**Band gap, mean nearest-neighbour distance and Fermi velocity for a set of crystals that contain iodine**

The table lists the band gap, mean nearest-neighbour distance and Fermi velocity of 8 crystals that contain iodine, all calculated with PBE+D3(BJ) in GPAW.

| crystal | structure | band gap (eV) | mean nearest-neighbour distance (Å) | mean Fermi velocity (×10⁵ m/s) |
|---|---|---|---|---|
| Fe2AsI | P4mm | 0.000 | 2.4803 | 3.13 |
| CuI2 | P4/mmm | 0.000 | 2.6045 | 5.51 |
| BiI | CsCl type | 0.000 | 3.4452 | 8.07 |
| BiI | rock salt | 0.000 | 3.3195 | 10.41 |
| ZrMoPI | Pmm2 | 0.000 | 2.6412 | 3.02 |
| BiI | P6_3/mmc | 0.000 | 3.1733 | 4.67 |
| KI3 | I4/mmm | 0.000 | 3.2997 | 5.75 |
| CuI | rock salt | 0.000 | 2.8216 | 3.92 |

The mean nearest-neighbour distance ranged from 2.4803 Å for Fe2AsI to 3.4452 Å for BiI (CsCl type). The Fermi velocity tended to follow the mean nearest-neighbour distance. Crystals whose mean nearest-neighbour distance was larger generally showed a higher Fermi velocity.

The tendency did not hold for CuI and CuI2. CuI had a mean nearest-neighbour distance of 2.8216 Å and a Fermi velocity of 3.92 ×10⁵ m/s, while CuI2 had 2.6045 Å and 5.51 ×10⁵ m/s, so the larger mean nearest-neighbour distance came with the lower Fermi velocity. For BiI (rock salt) the mean nearest-neighbour distance was 3.3195 Å and the Fermi velocity 10.41 ×10⁵ m/s. For KI3 the mean nearest-neighbour distance was almost the same, 3.2997 Å, while the Fermi velocity was clearly different, 5.75 ×10⁵ m/s. Calculations with PBE+D3(BJ) usually give band gaps smaller than those measured.